# Band gap, density, maximum zone-centre phonon frequency without LO shift and mean nearest-neighbour distance of crystals that contain oxygen

The table lists the band gap, density, maximum zone-centre phonon frequency without LO shift and mean nearest-neighbour distance of 8 crystals that contain oxygen, calculated with rSCAN in VASP.

| crystal | band gap (eV) | density (g/cm³) | max. phonon at Γ, no LO shift (cm⁻¹) | mean nearest-neighbour distance (Å) |
|---|---|---|---|---|
| GeO2 (P4_2/mnm) | 2.292 | 6.170 | 871.7 | 1.89 |
| ScTaO4 (Cmmm) | 3.039 | 6.747 | 831.3 | 2.00 |
| GeSnO3 (cubic perovskite) | 2.089 | 6.161 | 779.8 | 2.17 |
| CaSnO3 (cubic perovskite) | 2.595 | 5.297 | 768.5 | 2.17 |
| SrSnO3 (cubic perovskite) | 2.182 | 6.307 | 714.2 | 2.20 |
| BaSnO3 (cubic perovskite) | 1.450 | 7.118 | 616.8 | 2.24 |
| AlGaAg2O4 (C2/m) | 0.759 | 7.191 | 605.5 | 2.07 |
| SrHfO3 (cubic perovskite) | 4.342 | 7.572 | 600.7 | 2.22 |

Broadly, density and maximum zone-centre phonon frequency without LO shift run opposite, so a higher density usually means a lower maximum zone-centre phonon frequency without LO shift. The trend fails for GeO2 against CaSnO3. With the higher density (6.170 g/cm³ against 5.297 g/cm³), GeO2 has the higher maximum zone-centre phonon frequency without LO shift (871.7 cm⁻¹ against 768.5 cm⁻¹). The highest maximum zone-centre phonon frequency without LO shift belongs to GeO2 (871.7 cm⁻¹), the lowest to SrHfO3 (600.7 cm⁻¹).